Calculated work function and surface energy of films with (0001) faces

For 16 films with (0001) faces, the work function and surface energy were computed with PBEsol using GPAW, and the results are collected in the following table.

| crystal | crystal structure | film | work function (eV) | surface energy (J/m²) |
|---|---|---|---|---|
| Y(0001) | hcp | 11.1 Å | 3.32 | 1.1 |
| Na(0001) | hcp | 12.4 Å | 3.03 | 0.2 |
| NbMo3(0001) | R-3m | 5.5 Å | 3.92 | 3.3 |
| Ni(0001) | hcp | 18.1 Å | 5.25 | 2.2 |
| Sc3Al(0001) | P6_3/mmc | 9.9 Å | 3.79 | 1.4 |
| TaSi2(0001) | P6_422 | 10.9 Å | 4.25 | 2.6 |
| ZrTi3(0001) | P6_3/mmc | 9.4 Å | 4.41 | 2.0 |
| CuS(0001) | P6_3/mmc | 5.4 Å | 4.61 | 0.8 |
| CrSi2(0001) | P6_222 | 10.5 Å | 4.33 | 2.1 |
| Ga3Pt2(0001) | P-3m1 | 15.7 Å | 4.46 | 1.3 |
| Zr(0001) | P6/mmm | 11.4 Å | 3.45 | 2.2 |
| MoSi2(0001) | P6_222 | 6.6 Å | 4.28 | 2.3 |
| RbMo3Te3(0001) | P6_3/m | 6.9 Å | 4.08 | 0.8 |
| GaAs(0001) | R-3m | 13.3 Å | 4.08 | 1.2 |
| Ti(0001) | hcp | 11.6 Å | 4.56 | 2.2 |
| Ag(0001) | P6_3/mmc | 7.1 Å | 4.57 | 1.0 |

The work functions range from 3.03 eV for Na(0001) to 5.25 eV for Ni(0001). For the crystals listed here, the work function and the surface energy appear to be unrelated.